Consider the following 8 crystals of 5 elements. Their band gaps were calculated using GPAW 26.7.0 at the PBEsol+D3 level, and the results are given in the table. It should be borne in mind that the atomic positions and cell shapes come from a prior relaxation with r2SCAN+D3(BJ). The mean atomic mass listed here is fixed by the formula and is not part of the computed data. Whether all of these crystals can actually be made is not something these calculations reveal, and some have so far existed only on paper.

| crystal | structure | band gap (eV) | mean atomic mass (u) |
|---|---|---|---|
| ZnH10C10N2Cl4 | P2_1/c | 2.0 | 14 |
| Bi3SbTeSe3S2 | Cm | 0.4 | 118 |
| ZnH10C10N2F4 | P2_1/c | 2.5 | 11 |
| ZnH10C10I4N2 | P2_1/c | 1.0 | 27 |
| H2C6S2I2O | P-1 | 0.0 | 31 |
| ZnH10C10Br4N2 | P2_1/c | 1.5 | 20 |
| GaIn3Te2SeS | P3m1 | 0.2 | 98 |
| CuPbH12N2O6 | P-1 | 0.7 | 18 |

As a general tendency, where the band gap is larger, the mean atomic mass is lower. Compare Bi3SbTeSe3S2 with H2C6S2I2O: Bi3SbTeSe3S2 has the larger band gap, 0.4 eV as against 0.0 eV, and yet its mean atomic mass (118 u) is higher than that of H2C6S2I2O (31 u). Looking down the band gap column, the values run from 0.0 eV for H2C6S2I2O up to 2.5 eV for ZnH10C10N2F4.